For 7 crystals that contain boron, the minimum direct gaps given below were calculated at the optB86b-vdW level using VASP 6.6.1. The crystal structures had been relaxed beforehand with r2SCAN. The mean atomic mass column follows from the formulas and is not an outcome of the calculations.

```json
[
  {"crystal": "NaMgBO3", "structure": "C2/c", "minimum direct gap (eV)": 3.92, "mean atomic mass (u)": 18},
  {"crystal": "Al2BAsP2", "structure": "I-4m2", "minimum direct gap (eV)": 0.88, "mean atomic mass (u)": 34},
  {"crystal": "BPO4", "structure": "I-4", "minimum direct gap (eV)": 7.73, "mean atomic mass (u)": 18},
  {"crystal": "Ga3B2P5", "structure": "R3m", "minimum direct gap (eV)": 0.74, "mean atomic mass (u)": 39},
  {"crystal": "B6AsN5", "structure": "Cm", "minimum direct gap (eV)": 1.28, "mean atomic mass (u)": 17},
  {"crystal": "B3Sb2As", "structure": "Imm2", "minimum direct gap (eV)": 1.27, "mean atomic mass (u)": 58},
  {"crystal": "MgB2H8", "structure": "P4_2nm", "minimum direct gap (eV)": 5.39, "mean atomic mass (u)": 5}
]
```

The minimum direct gap ranges from 0.74 eV for Ga3B2P5 to 7.73 eV for BPO4. The table shows mean atomic mass and minimum direct gap moving in opposite directions: where the mean atomic mass is higher, the minimum direct gap is mostly smaller. The tendency does not hold for BPO4 and B6AsN5. Although BPO4 has a higher mean atomic mass (18 u, against 17 u for B6AsN5), its minimum direct gap of 7.73 eV is larger than the 1.28 eV of B6AsN5. Averaged over the 3 crystals that contain arsenic, the minimum direct gap is 1.14 eV. For the remaining crystals the mean is 4.45 eV.